**Mean nearest-neighbour distance and surface energy in a set of films with (001) faces that contain silicon**

In the following table I have gathered the mean nearest-neighbour distance and surface energy of 14 films with (001) faces that contain silicon, which were obtained from PET-OMAD-S calculations carried out in UPET 0.3.1.

```
crystal,crystal structure,film,mean nearest-neighbour distance (Å),surface energy (J/m²)
CaSi(001),Cmcm,3.9 Å,2.644,0.9
Ta3Si2Ge4(001),C222,13.4 Å,2.593,1.6
TaSi2(001),I4/mmm,8.2 Å,2.581,2.2
WSi2(001),I4/mmm,11.7 Å,2.555,2.5
ZrPtSi(001),Pnma,15.1 Å,2.550,2.4
TiTa2Si6(001),C222,6.6 Å,2.547,2.4
HfPdSi(001),Pnma,7.5 Å,2.530,2.4
ZrSi2(001),Cmcm,7.4 Å,2.516,1.7
W2MoSi6(001),C222,19.9 Å,2.516,1.9
NbV2Si6(001),C222,19.3 Å,2.479,2.2
TiSi(001),Pnma,12.5 Å,2.455,2.5
PdSi(001),Pmmn,15.0 Å,2.434,1.2
NiSi(001),P2_13,8.9 Å,2.306,1.0
SiGeN2O(001),P2_1,19.2 Å,1.700,1.6
```

At 2.644 Å, the mean nearest-neighbour distance of CaSi(001) is the largest in the table, whereas SiGeN2O(001) has the smallest mean nearest-neighbour distance, with 1.700 Å. Comparing the mean nearest-neighbour distance with the surface energy, no clear relation between the two can be seen for these crystals. In terms of mean nearest-neighbour distance, TiTa2Si6(001) and ZrSi2(001) are almost the same (2.547 Å against 2.516 Å), whereas their surface energy is clearly different (2.4 J/m² against 1.7 J/m²).